This entry collects the work function and density of states near the Fermi level of 11 films with (110) faces. All values come from WC calculations run in SIESTA. Atomic positions and cells were taken from a prior relaxation with PBEsol.

\begin{tabular}{lrrrr}
\hline
crystal & crystal structure & film & work function (eV) & DOS within 0.2 eV of the Fermi level (states/eV per atom) \\
\hline
ScTaGe4(110) & F222 & 4.4 Å & 3.8 & 0.600 \\
TiNbCu4(110) & Amm2 & 5.7 Å & 3.6 & 0.727 \\
LaSb2(110) & Cmce & 8.9 Å & 3.3 & 0.585 \\
TiMo(110) & CsCl type & 6.6 Å & 4.3 & 1.313 \\
WMoSi4(110) & Cmme & 7.8 Å & 4.7 & 0.416 \\
Ti2AuPt(110) & P4/mmm & 8.0 Å & 3.8 & 1.136 \\
Hf2NiRu(110) & P4/mmm & 8.9 Å & 3.8 & 0.805 \\
NiPtSi2(110) & P4mm & 6.9 Å & 4.9 & 0.272 \\
CoSi2(110) & – & 11 Å, Si at the surface & 4.8 & 0.451 \\
Ti4CN3(110) & P4/mmm & 8.5 Å & 3.1 & 0.363 \\
AlCoCu(110) & I4mm & 8.0 Å & 4.6 & 0.827 \\
\hline
\end{tabular}

No consistent pattern links the work function to the density of states near the Fermi level among these crystals. Taking only the 3 crystals that contain silicon, the density of states near the Fermi level averages 0.380 states/eV per atom, whereas the others average 0.794 states/eV per atom. Of the crystals in the table, TiMo(110) has the highest density of states near the Fermi level, at 1.313 states/eV per atom, and NiPtSi2(110) has the lowest, at 0.272 states/eV per atom.